Crystals of three elements compared by volume per atom and bulk modulus

Below are 9 crystals of three elements with their volume per atom and bulk modulus, as calculated using SevenNet with SevenNet-0.

| crystal | volume per atom (Å³) | bulk modulus (GPa) |
|---|---|---|
| Li2SnTe3 (Cm) | 32.656 | 18 |
| SrNiPt (Imma) | 18.791 | 98 |
| Cd8Ni3Ir3 (C2/m) | 17.728 | 92 |
| Pd4SeS7 (R3) | 17.609 | 93 |
| YMn2O4 (C2/c) | 13.446 | 110 |
| MgZnO2 (Cmmm) | 12.889 | 113 |
| MgPdO2 (Pmna) | 12.530 | 120 |
| ScInN2 (R-3m) | 12.251 | 169 |
| InFeO3 (R-3) | 11.936 | 168 |

As a general tendency, a larger volume per atom goes with a lower bulk modulus in this table. One exception: SrNiPt has the larger volume per atom (18.791 Å³ against 17.728 Å³ for Cd8Ni3Ir3), yet its bulk modulus (98 GPa) is higher than that of Cd8Ni3Ir3 (92 GPa). The highest bulk modulus in the table belongs to ScInN2 (169 GPa), the lowest to Li2SnTe3 (18 GPa).